Computed density and mean nearest-neighbour distance of crystals of three elements

For 9 crystals of three elements, we calculated the density and mean nearest-neighbour distance with PET-OMat-S, using UPET. The results are collected in the table. The column with the mean atomic mass was not calculated in the simulations but taken from the formula of each crystal.

| crystal | structure | density (g/cm³) | mean nearest-neighbour distance (Å) | mean atomic mass (u) |
|---|---|---|---|---|
| Sr4Se3S | R-3m | 4.23 | 3.1128 | 77.4 |
| ScNbGe2 | Pmn2_1 | 6.54 | 2.6609 | 70.8 |
| IrWO6 | P4/mmm | 7.02 | 1.9090 | 59.0 |
| Sc2ZnPd | Heusler | 5.87 | 2.8865 | 65.4 |
| Ti2InN | P6_3/mmc | 6.38 | 2.3260 | 56.1 |
| Ga3PN2 | R3 | 5.11 | 2.0488 | 44.7 |
| LaB5P | P4mm | 4.50 | 1.8750 | 32.0 |
| Ti3MoGe2 | P-3m1 | 6.87 | 2.6209 | 64.1 |
| ScTiSi | P4/nmm | 3.68 | 2.7330 | 40.3 |

The largest mean nearest-neighbour distance in the table belongs to Sr4Se3S and the smallest mean nearest-neighbour distance to LaB5P. As a tendency, a crystal with a larger mean nearest-neighbour distance also has a higher mean atomic mass. One exception is ScTiSi, whose mean nearest-neighbour distance of 2.7330 Å is larger than the 1.9090 Å of IrWO6, whilst its mean atomic mass, 40.3 u, is lower than 59.0 u. IrWO6 (mean nearest-neighbour distance 1.9090 Å, mean atomic mass 59.0 u) and LaB5P (mean nearest-neighbour distance 1.8750 Å, mean atomic mass 32.0 u) show that two crystals with nearly equal mean nearest-neighbour distance can differ clearly in mean atomic mass.